For 7 films that contain palladium, we calculated the work function and density of states near the Fermi level with optB88-vdW, using CP2K 2026.2. The results are collected in the table below. Relaxation of the crystal structures had been carried out earlier, with r2SCAN.

```
crystal,crystal structure,film,work function (eV),DOS within 0.2 eV of the Fermi level (states/eV per atom)
SrPd2BiP(110),I4mm,6.6 Å,3.692,0.41
Pd6Si2Ge(10-10),P-62m,22.7 Å,4.737,0.22
AlPd(110),P2_13,6.9 Å,4.593,0.44
PdAs2(001),Pa-3,12.0 Å,5.099,0.32
TiPdGe(10-10),P-62m,18.9 Å,4.464,0.52
Sr2AlPd2(100),Fdd2,5.1 Å,2.897,0.63
SrPd2Ge2(100),I4/mmm,6.5 Å,3.757,0.53
```

In general, the work function is smaller where the density of states near the Fermi level is higher, with some exceptions. TiPdGe(10-10) runs against this trend. Its density of states near the Fermi level is higher than that of SrPd2BiP(110) (0.52 states/eV per atom against 0.41 states/eV per atom), yet its work function is larger (4.464 eV against 3.692 eV).